**Table of calculated density, mean nearest-neighbour distance and shear modulus for crystals of space group Cm**

For 8 crystals of space group Cm, the density, mean nearest-neighbour distance and shear modulus were calculated with PET-MAD-S 1.6. The calculations were performed with UPET, and the results are collected in the table. Mean atomic masses were obtained from the chemical formulas rather than from the calculations.

```
crystal       mean atomic mass (u)  density (g/cm³)  mean nearest-neighbour distance (Å)  shear modulus (GPa)
AlGa3In2Sb6                    100            5.339                               2.6883                 25.8
AlGaIn4As6                      84            5.258                               2.5570                 29.8
AlGaIn2B2As6                    66            5.250                               2.2470                 46.5
Mg2Cd4Te5S                      97            4.952                               2.6910                 14.6
Al4In2Sb4AsP                    78            4.522                               2.6055                 26.7
K4AgAuP2                        65            3.901                               2.8713                 11.3
Al12SbAs8P3                     47            3.453                               2.4264                 40.5
Al6GaInAs2P6                    43            3.266                               2.3887                 42.7
```

Of the crystals listed, AlGaIn2B2As6 has the highest shear modulus (46.5 GPa) and K4AgAuP2 the lowest shear modulus (11.3 GPa). Sorting the table by shear modulus gives the same sequence of crystals as sorting it by mean nearest-neighbour distance, but in reverse.